## Defect formation energy, maximum shift of a host atom and outward shift of the neighbours of point defects in crystals that contain tin

MACE calculations with MACE-MPA-0 gave the defect formation energy, maximum shift of a host atom and outward shift of the neighbours of the 10 point defects in crystals that contain tin tabulated below.

```
crystal,crystal structure,defect,defect formation energy (eV),max. shift of a host atom (Å),mean outward shift of neighbours (Å)
Hf2Sn2SeS7,Cm,"Se-on-S antisite (site 1 of 5), cell of 24 atoms",0.29,0.06,0.018
SnPbSeS,R3m,"Sn-on-Se antisite, cell of 28 atoms",1.90,0.11,0.021
SiGeSn2O8,Immm,"Ge-on-Sn antisite, cell of 24 atoms",0.20,0.12,-0.088
TiGe2SnO8,Cmmm,"Sn-on-Ge antisite, cell of 24 atoms",0.09,0.14,0.111
YAuSn,half-Heusler,"Y-on-Au antisite, cell of 24 atoms",3.70,0.15,0.099
Mg2GeSnO6,R3,"Sn-on-Mg antisite (site 2 of 2), cell of 40 atoms",4.23,0.17,-0.012
Si6SnPb,R3m,"Si-on-Sn antisite, cell of 32 atoms",-0.16,0.20,-0.173
HfGe2SnO8,I-4,"Hf-on-Ge antisite (site 1 of 2), cell of 24 atoms",-5.26,0.42,0.210
Sn,diamond,"Sn vacancy, cell of 31 atoms",1.01,0.50,-0.505
Sn3N4,P31c,"Sn vacancy (site 1 of 2), cell of 27 atoms",7.71,0.63,0.000
```

No clear link between outward shift of the neighbours and defect formation energy appears here. The energies given are for neutral defects, taking the pure elements as the source and sink of exchanged atoms.